For 12 crystals that contain gallium, the minimum direct gaps given here were computed at the TPSS level using VASP. The crystal structures used here had previously been relaxed with PBEsol. The mean atomic mass given in the table is derived from the composition alone.

```
crystal             mean atomic mass (u)  minimum direct gap (eV)
GaAlN2 (P3m1)                      31.18                     2.69
AlGa3O6 (Cm)                       33.21                     2.85
Al3GaP4 (P-43m)                    34.32                     1.68
AlGa2InO6 (Cm)                     37.72                     2.10
GaCuO2 (P6_3/mmc)                  41.32                     1.76
Al2GaAsP2 (Imm2)                   43.43                     1.59
Y2ScGaN4 (R3m)                     43.56                     1.39
Ga2CdO4 (spinel)                   45.12                     1.93
Ga2InN3 (P3m1)                     49.38                     0.42
AlGa2SbP2 (I-4m2)                  58.36                     0.62
Cs4TaGaCl12 (R-3m)                 67.10                     1.33
Al4GaSb5 (R3m)                     78.65                     0.81
```

The minimum direct gaps range from 0.42 eV for Ga2InN3 to 2.85 eV for AlGa3O6. In general, the mean atomic mass falls as the minimum direct gap rises, though not in every case. The trend does not hold for Ga2CdO4 and Al3GaP4. Although the minimum direct gap of Ga2CdO4 is larger (1.93 eV compared with 1.68 eV), its mean atomic mass of 45.12 u is higher than the 34.32 u of Al3GaP4. For the 4 entries that contain oxygen, the minimum direct gap averages 2.16 eV. The corresponding mean for the other entries is 1.32 eV.